# Electron affinity and minimum direct gap of films with (001) faces

The table below lists the electron affinity and minimum direct gap of 10 films with (001) faces, all calculated with SCAN in VASP. Before these calculations, the structures had been relaxed with PBE.

```json
[
  {"crystal": "MgC2(001)", "crystal structure": "I4/mmm", "film": "14.1 Å", "electron affinity (eV)": 4.460, "minimum direct gap (eV)": 2.807},
  {"crystal": "Ga2Ge2O7(001)", "crystal structure": "C2/c", "film": "4.6 Å", "electron affinity (eV)": 4.113, "minimum direct gap (eV)": 3.163},
  {"crystal": "ZnAs(001)", "crystal structure": "Pbca", "film": "11.5 Å", "electron affinity (eV)": 4.110, "minimum direct gap (eV)": 0.994},
  {"crystal": "SiGeO4(001)", "crystal structure": "P2_1/c", "film": "7.1 Å", "electron affinity (eV)": 4.028, "minimum direct gap (eV)": 3.566},
  {"crystal": "SnTe(001)", "crystal structure": "rock salt", "film": "16.0 Å", "electron affinity (eV)": 3.880, "minimum direct gap (eV)": 0.327},
  {"crystal": "PbSe(001)", "crystal structure": "rock salt", "film": "15.5 Å", "electron affinity (eV)": 3.794, "minimum direct gap (eV)": 0.966},
  {"crystal": "Si(001)", "crystal structure": "diamond", "film": "9.6 Å, H-capped", "electron affinity (eV)": 3.750, "minimum direct gap (eV)": 1.590},
  {"crystal": "CaWO4(001)", "crystal structure": "I4_1/a", "film": "8.6 Å", "electron affinity (eV)": 3.666, "minimum direct gap (eV)": 4.328},
  {"crystal": "TlI(001)", "crystal structure": "rock salt", "film": "7.1 Å", "electron affinity (eV)": 2.597, "minimum direct gap (eV)": 3.099},
  {"crystal": "CsGaS2(001)", "crystal structure": "C2/c", "film": "13.8 Å", "electron affinity (eV)": 2.470, "minimum direct gap (eV)": 3.005}
]
```

I don't see any clear relation between electron affinity and minimum direct gap in this table.